**A comparison of band gap, Young's modulus, Debye temperature and density in crystals of three elements**

For this report, 9 crystals of three elements were studied. Their band gap, Young's modulus, Debye temperature and density, as calculated with PW91 in SIESTA, are shown in the table.

| crystal | band gap (eV) | Young's modulus (GPa) | elastic Debye temperature (K) | density (g/cm³) |
|---|---|---|---|---|
| TaNbP2 (Imm2) | 0.0 | 280 | 469 | 8.693 |
| ScInN2 (R-3m) | 1.8 | 261 | 580 | 6.299 |
| MgSiN2 (I-42d) | 3.5 | 238 | 828 | 3.056 |
| Al4As3P (Cm) | 1.5 | 106 | 417 | 3.273 |
| MgSiAs2 (I-42d) | 1.3 | 73 | 329 | 3.429 |
| CdHgS2 (P3m1) | 0.5 | 46 | 189 | 6.037 |
| NaBiTe2 (R-3m) | 1.1 | 43 | 172 | 6.009 |
| KMgSb (P4/nmm) | 1.3 | 37 | 224 | 3.141 |
| Na3LiBr4 (P-43m) | 4.4 | 4 | 82 | 2.427 |

Looking at the Young's modulus, the two ends of the range are TaNbP2 with 280 GPa and Na3LiBr4 with 4 GPa. The Debye temperature and the Young's modulus seem to follow each other: in most cases, a crystal with a higher Debye temperature also has a higher Young's modulus. An exception is MgSiN2: its Debye temperature is higher than that of TaNbP2 (828 K against 469 K), yet its Young's modulus is lower (238 GPa against 280 GPa).